### Computed values of density and mean nearest-neighbour distance across crystals of space group P3m1 that contain oxygen

For 18 crystals of space group P3m1 that contain oxygen, the density and mean nearest-neighbour distance were calculated with MACE-MPA-0+D3(BJ) using MACE. The results are collected in the following table. The column for mean atomic mass is computed from the formula of each crystal and is independent of the method used.

| crystal | mean atomic mass (u) | density (g/cm³) | mean nearest-neighbour distance (Å) |
|---|---|---|---|
| Zn3Hg3Te5O | 120.99 | 6.87 | 2.58 |
| ZrHfSO | 79.44 | 8.97 | 2.41 |
| La5LuO9 | 67.57 | 7.24 | 2.37 |
| Zr2TiPb3O9 | 66.39 | 7.78 | 2.09 |
| CeSO | 62.73 | 5.31 | 2.46 |
| BaZr2TiPb2O9 | 61.74 | 7.24 | 2.14 |
| MgCdO2 | 42.18 | 4.96 | 2.03 |
| MgZn2CdO4 | 41.43 | 5.25 | 2.00 |
| YGaO3 | 41.33 | 5.46 | 2.02 |
| HfSiGe2O8 | 39.99 | 2.98 | 1.70 |
| MgZn5O6 | 37.27 | 5.11 | 1.99 |
| MgZn3O4 | 35.56 | 4.89 | 1.98 |
| HfSi3O8 | 32.56 | 2.72 | 1.64 |
| Ti3SnO8 | 32.53 | 2.08 | 1.82 |
| Si2GeSnO8 | 31.29 | 2.53 | 1.67 |
| Mg3ZnSiGeO8 | 26.21 | 4.00 | 1.81 |
| ScAlO3 | 23.99 | 3.55 | 1.89 |
| TiSi3O8 | 21.68 | 1.91 | 1.63 |

In general, the mean nearest-neighbour distance is larger where the mean atomic mass is higher, with some exceptions. Not every pair follows the trend, however. HfSi3O8 has a higher mean atomic mass than ScAlO3, with 32.56 u compared with 23.99 u, but its mean nearest-neighbour distance of 1.64 Å is smaller than the 1.89 Å of ScAlO3. Another exception is found for La5LuO9 and CeSO. Although La5LuO9 has the higher mean atomic mass, at 67.57 u against 62.73 u, its mean nearest-neighbour distance of 2.37 Å is smaller than the 2.46 Å obtained for CeSO. At the two ends of the range in mean nearest-neighbour distance are TiSi3O8, with 1.63 Å, and Zn3Hg3Te5O, with 2.58 Å.